# Calculated net spin moment per atom, effective hole mass and mean nearest-neighbour distance of single layers

For 6 single layers, net spin moment per atom, effective hole mass and mean nearest-neighbour distance were computed at the PBE level using GPAW and are summarized in the table.

```
crystal      net moment per atom (μB)  hole mass (mₑ)  mean nearest-neighbour distance (Å)
CrBr3                           0.750           3.465                                 2.52
MnBi2Te2Se2                     0.714           0.245                                 2.88
MnI2                            1.667           0.547                                 2.92
CrSnTe3                         0.600           0.233                                 2.78
Cr2GeSnTe6                      0.600           0.187                                 2.69
Cr2Br3Cl3                       0.750           3.008                                 2.42
```

- The 3 crystals that contain tellurium have a mean net spin moment per atom of 0.638 μB, against 1.056 μB for the remainder.
- Crystals with a larger net spin moment per atom tend to have a larger effective hole mass.
- MnI2 deviates from this trend: its net spin moment per atom (1.667 μB) exceeds that of CrBr3 (0.750 μB), yet its effective hole mass (0.547 mₑ) is smaller than that of CrBr3 (3.465 mₑ).